# Crystals that contain oxygen: density, minimum direct gap and mean nearest-neighbour distance

The table below lists the density, minimum direct gap and mean nearest-neighbour distance of 13 crystals that contain oxygen. All values were calculated with r2SCAN+D3(BJ)-ATM in the unnamed code.

| crystal | structure | density (g/cm³) | minimum direct gap (eV) | mean nearest-neighbour distance (Å) |
|---|---|---|---|---|
| LiBiTeO6 | Imma | 5.30 | 0.899 | 2.0043 |
| WO2 | P6_3/mmc | 10.39 | 1.757 | 2.0338 |
| ZrSiO4 | Cmmm | 4.95 | 1.964 | 1.8448 |
| HfTiO4 | P2_1/c | 7.05 | 2.565 | 1.9712 |
| LiO | P6_3/mmc | 2.43 | 2.864 | 1.7771 |
| SnSiO4 | P-42_1m | 5.97 | 2.961 | 1.8268 |
| LaSc2BiO6 | R3 | 6.61 | 3.410 | 2.1266 |
| BaZrO3 | cubic perovskite | 6.21 | 3.968 | 2.2722 |
| BaCaHf2O6 | I-42m | 7.67 | 4.717 | 2.1862 |
| SrTa2O6 | P-31m | 7.04 | 4.955 | 2.0482 |
| BaSnP2O8 | C2/m | 4.40 | 4.969 | 1.6757 |
| HfSiO4 | F-43m | 3.27 | 5.354 | 1.6694 |
| MgSiO3 | Cmcm | 4.13 | 6.119 | 1.8402 |

BaZrO3 came out with the largest mean nearest-neighbour distance, 2.2722 Å, and HfSiO4 with the smallest mean nearest-neighbour distance, 1.6694 Å. Crystals with a larger mean nearest-neighbour distance tended to have a higher density as well. This did not hold for BaZrO3 and WO2. The mean nearest-neighbour distance of BaZrO3 was larger, 2.2722 Å against 2.0338 Å, yet its density was lower, 6.21 g/cm³ against 10.39 g/cm³. With a mean nearest-neighbour distance of 2.0338 Å, WO2 was almost level with SrTa2O6, which had 2.0482 Å. The density of the two, however, was 10.39 g/cm³ and 7.04 g/cm³, a clear difference.